**Formation energies of crystals of 5 elements**

We have now calculated the formation energies for 21 crystals of 5 elements, using PBEsol in VASP, and the results are collected in the table. We did not calculate the mean atomic mass. It is simply worked out from the formula.

```
crystal         structure  formation energy (eV/atom)  mean atomic mass (u)
Mg2Sc2AlGaO8           Pm                      -2.996                    26
Cs2AsPH4O8             Pm                      -1.696                    31
ZrSi2Ge4SnO16          Cm                      -2.172                    34
Al2B4Sb2PN3            Pm                      -0.192                    34
KZrTiSnO6              Cm                      -2.388                    39
In4Si2GeSnO14          Cm                      -1.985                    42
ZrTi2VSi6Ge2         C222                      -0.559                    46
BaScNbSnO6            R3m                      -2.810                    49
Mg2ZnCdSeS3            Cm                      -1.011                    50
Mg2Ni4RhRuC2       I4/mmm                      -0.186                    51
CsRbRe2N4F4            C2                      -1.065                    60
VNi2Pd3Si2Ge           Pm                      -0.475                    68
Al4In4Sb3AsP4          Cm                      -0.193                    71
ZrHfTa4Nb6N12          Cm                      -1.424                    72
CsRbInAuCl6         F-43m                      -1.290                    74
NdCu2BiSe2O2         P4mm                      -1.324                    84
AlGa3GeSb2Te           Cm                      -0.131                    85
AlGaInSb2As            Pm                      -0.129                    88
TaNb3Zn2Ge4Sb2       I4mm                      -0.116                    94
MnCu4HgGe2Te8        Amm2                      -0.055                   105
Mg2ZnCdHg2Te6      Pmn2_1                      -0.430                   116
```

On the whole, the formation energy follows the mean atomic mass upward, although some crystals may not fit the trend. A case that breaks the pattern is ZrHfTa4Nb6N12 next to Al2B4Sb2PN3. Its mean atomic mass is higher, 72 u compared with 34 u, and still its formation energy is lower, -1.424 eV/atom compared with -0.192 eV/atom. For the 7 crystals that contain oxygen, the formation energy comes to -2.196 eV/atom on average, against -0.518 eV/atom for the remaining ones.